**Results for point defects in crystals that contain boron: outward shift of the neighbours and maximum shift of a host atom**

The outward shift of the neighbours and maximum shift of a host atom in this table rest on calculations with SevenNet-l3i5 in SevenNet and cover 11 point defects in crystals that contain boron.

<table>
<tr><th>crystal</th><th>crystal structure</th><th>defect</th><th>mean outward shift of neighbours (Å)</th><th>max. shift of a host atom (Å)</th></tr>
<tr><td>Ni2B</td><td>I4/mcm</td><td>B-on-Ni antisite, cell of 24 atoms</td><td>0.0</td><td>0.3</td></tr>
<tr><td>AlBAs2</td><td>I2_12_12_1</td><td>As vacancy (site 3 of 3), cell of 31 atoms</td><td>0.2</td><td>0.6</td></tr>
<tr><td>CeB6</td><td>Pm-3m</td><td>Ce vacancy, cell of 27 atoms</td><td>0.0</td><td>0.0</td></tr>
<tr><td>B2AsP</td><td>P-4m2</td><td>B vacancy, cell of 31 atoms</td><td>0.0</td><td>0.1</td></tr>
<tr><td>Cr3MoB4</td><td>Amm2</td><td>Cr vacancy (site 2 of 2), cell of 23 atoms</td><td>0.0</td><td>0.0</td></tr>
<tr><td>KBe2BO3F2</td><td>R32</td><td>F vacancy, cell of 35 atoms</td><td>0.5</td><td>0.5</td></tr>
<tr><td>BaB6</td><td>R-3m</td><td>B vacancy, +3% biaxial strain in the (111) plane, cell of 27 atoms</td><td>0.1</td><td>0.2</td></tr>
<tr><td>YNi2B2C</td><td>I4/mmm</td><td>C vacancy, cell of 29 atoms</td><td>0.0</td><td>0.1</td></tr>
<tr><td>AlB4PN4</td><td>R3m</td><td>N vacancy (site 1 of 4), cell of 39 atoms</td><td>0.1</td><td>0.1</td></tr>
<tr><td>GaBP2</td><td>R3m</td><td>P-on-B antisite, cell of 28 atoms</td><td>0.2</td><td>0.3</td></tr>
<tr><td>AlB5Sb6</td><td>P3m1</td><td>Sb vacancy (site 3 of 6), cell of 47 atoms</td><td>1.0</td><td>1.3</td></tr>
</table>

Crystals with a larger outward shift of the neighbours tend to have a larger maximum shift of a host atom as well, though not in every case. One exception involves the N vacancy in AlB4PN4 and the B-on-Ni antisite in Ni2B. The outward shift of the neighbours of the N vacancy in AlB4PN4 (0.1 Å) exceeds that of the B-on-Ni antisite in Ni2B (0.0 Å), while its maximum shift of a host atom (0.1 Å) is smaller than that of the B-on-Ni antisite in Ni2B (0.3 Å).